### Calculated electron affinity and ionisation energy for films that contain platinum

The electron affinity and ionisation energy of 8 films that contain platinum are given in the table. All of them were obtained from calculations with PBEsol in SIESTA 5.4.2.

```
crystal,crystal structure,film,electron affinity (eV),ionisation energy (eV)
CsKPtC2(11-20),–,"10 Å, Cs at the surface",0.71,1.668
Cs2PtC2(11-20),P-3m1,8.4 Å,1.07,1.981
PtSnTe4(110),–,"11 Å, Pt at the surface",4.76,4.814
Cs2PtH6(110),Fm-3m,9.4 Å,1.22,5.087
Cs2PtH2Br4(110),–,"8 Å, H at the surface",2.88,5.310
PtI2(001),P2_1/c,6.8 Å,5.04,5.360
Cs2PtBr4F2(110),–,"8 Å, F at the surface",4.08,5.618
Cs2PtBr6(110),Fm-3m,15.0 Å,4.90,6.073
```

The ionisation energy ranges from 1.668 eV for CsKPtC2(11-20) up to 6.073 eV for Cs2PtBr6(110). On the whole, the ionisation energy goes up with the electron affinity: where the electron affinity is larger, the ionisation energy is mostly higher too. The tendency does not hold for PtSnTe4(110) and Cs2PtH2Br4(110). Although PtSnTe4(110) has a larger electron affinity (4.76 eV against 2.88 eV), its ionisation energy (4.814 eV) is lower than that of Cs2PtH2Br4(110) (5.310 eV).